# Table of maximum atomic spin moment and density of states near the Fermi level for crystals that contain lanthanum

Calculated maximum atomic spin moment and density of states near the Fermi level of 9 crystals that contain lanthanum. Method LDA, program CP2K 2026.2. Before these calculations, all structures were relaxed with PBE. Mean atomic mass follows from the formula, not from the calculations.

```
crystal             max. spin moment of an atom (μB)  mean atomic mass (u)  DOS within 0.2 eV of the Fermi level (states/eV per atom)
LaMnCrGe2 (I-4m2)                                3.2                 78.22                                                      1.200
LaCrO3 (P6_3/mmc)                                3.1                 47.78                                                      0.656
KLaCr2O6 (P4/mmm)                                2.0                 37.80                                                      0.512
LaMnCuGe2 (I-4m2)                                3.7                 80.53                                                      0.489
LaYFe2O6 (P4/mmm)                                2.7                 43.55                                                      0.465
LaMnTlMoO6 (F-43m)                               3.9                 59.02                                                      0.346
LaYMnO4 (I4mm)                                   3.6                 49.54                                                      0.345
La2TiFeO6 (P4/mmm)                               3.2                 47.75                                                      0.298
La2MnFeO6 (Fm-3m)                                3.5                 48.46                                                      0.247
```

Where mean atomic mass is higher, maximum atomic spin moment is mostly larger as well. LaMnCrGe2 and LaYMnO4 go against this. LaMnCrGe2 has the higher mean atomic mass (78.22 u against 49.54 u) but a smaller maximum atomic spin moment (3.2 μB against 3.6 μB). LaMnTlMoO6 tops the table in maximum atomic spin moment with 3.9 μB, and KLaCr2O6 comes last with 2.0 μB. Crystals that contain manganese (5 of them) average 3.6 μB in maximum atomic spin moment, against 2.8 μB for the others.